# Bulk modulus, formation energy, longitudinal speed of sound and Debye temperature of crystals that contain titanium

This table lists 12 crystals that contain titanium with their bulk modulus, formation energy, longitudinal speed of sound and Debye temperature. All values were calculated with PET-OMat-S in UPET. Whether every crystal listed here can actually be made is not something these calculations show, and some are known only on paper.

```
crystal	structure	bulk modulus (GPa)	formation energy (eV/atom)	longitudinal speed of sound (km/s)	elastic Debye temperature (K)
Ti2TaW5	I4/mmm	222	-0.0190	4.34	237
Ti2AlAg	I4/mmm	107	-0.1702	5.23	332
TiNi3Ru3W	Pmm2	239	-0.2033	5.91	452
TiMnCo4Sn2	P4/mmm	156	-0.2441	5.46	411
TiAl2CoCu2	Amm2	133	-0.2728	5.42	332
TiCoPd3Si10	R3m	124	-0.2781	5.96	381
TiAlCoCu	P4mm	137	-0.3663	5.86	430
Ti3TaNb4Ru8	P4mm	216	-0.4087	5.63	370
Ti4Ni7Ge6	Im-3m	154	-0.5122	5.55	390
TiNb3Al2Ru6	P-3m1	217	-0.5631	6.23	451
TiMoN	P3m1	224	-0.8982	7.13	549
Ti4AlCN4	R3m	256	-1.4039	9.52	844
```

- The highest formation energy in the table belongs to Ti2TaW5, at -0.0190 eV/atom, and the lowest to Ti4AlCN4, at -1.4039 eV/atom.
- On the whole, longitudinal speed of sound and formation energy move in opposite directions: where the longitudinal speed of sound is higher, the formation energy tends to be lower.
- Against this tendency, TiNi3Ru3W has a higher longitudinal speed of sound than Ti4Ni7Ge6 (5.91 km/s against 5.55 km/s) but a higher formation energy (-0.2033 eV/atom against -0.5122 eV/atom).